Calculations with PET-MAD-S 1.6, performed in UPET 0.3.1, provide the elastic constant C12, minimum optical phonon frequency and volume per atom of the 11 crystals of three elements tabulated below. Mean atomic masses are also listed. They follow from the formula of each crystal rather than from the calculations.

| crystal | structure | mean atomic mass (u) | C12 (GPa) | min. optical phonon at Γ (cm⁻¹) | volume per atom (Å³) |
|---|---|---|---|---|---|
| HfNF | half-Heusler | 70.5 | 108 | 224.4 | 11.295 |
| ZrHfCu | I4mm | 111.1 | 62 | 137.5 | 18.882 |
| NbGaN2 | P3m1 | 47.7 | 148 | 128.8 | 12.287 |
| TaNbSi2 | R-3m | 82.5 | 86 | 116.2 | 16.726 |
| KAl2Ga | F-43m | 40.7 | 27 | 103.3 | 21.798 |
| La3ScN | Pm-3m | 95.1 | 33 | 71.1 | 27.121 |
| Mg2PI | P3m1 | 51.6 | 25 | 70.8 | 25.168 |
| KAgF2 | P-3m1 | 46.2 | 42 | 65.5 | 16.645 |
| Zn4TeS3 | P3m1 | 60.7 | 48 | 44.3 | 21.711 |
| CuBiTe2 | R3m | 131.9 | 45 | 14.1 | 33.062 |
| HfGeN2 | P4/mmm | 69.8 | 146 | -227.6 | 11.625 |

The data suggest an inverse link between volume per atom and elastic constant C12, in the sense that a lower elastic constant C12 is mostly found together with a larger volume per atom. Against this tendency, CuBiTe2 has a larger volume per atom than KAl2Ga (33.062 Å³ and 21.798 Å³) but a higher elastic constant C12 (45 GPa and 27 GPa). The comparison between ZrHfCu and KAgF2 yields an additional exception, since ZrHfCu combines the larger volume per atom (18.882 Å³ versus 16.645 Å³) with an elastic constant C12 that is higher than that of KAgF2 (62 GPa versus 42 GPa). The highest elastic constant C12 in the table belongs to NbGaN2 (148 GPa), whereas the lowest elastic constant C12 is found for Mg2PI (25 GPa). The phonon frequencies are listed in the table, where imaginary values are reported as negative numbers. Any such value implies that the structure is unstable in this configuration.